Below are 6 films with (100) faces with their maximum atomic spin moment and surface energy, calculated with PBEsol using GPAW with local orbitals.

```
crystal       crystal structure   film  max. spin moment of an atom (μB)  surface energy (J/m²)
FeCo(100)                  Cmmm  5.6 Å                              2.80                   3.66
TiRuO4(100)                Cmmm  6.5 Å                              0.01                   1.03
InCo2Sb(100)               P2_1  4.9 Å                              1.25                   1.06
CoCu(100)                P4/nmm  5.4 Å                              1.76                   2.91
CoRuSi2(100)               P2_1  9.1 Å                              0.00                   2.78
CaMnSn(100)              P4/nmm  6.7 Å                              3.33                   1.00
```

Of all entries, CaMnSn(100) has the largest maximum atomic spin moment (3.33 μB) and CoRuSi2(100) the smallest maximum atomic spin moment (0.00 μB). The surface energy does not follow the maximum atomic spin moment in any clear way.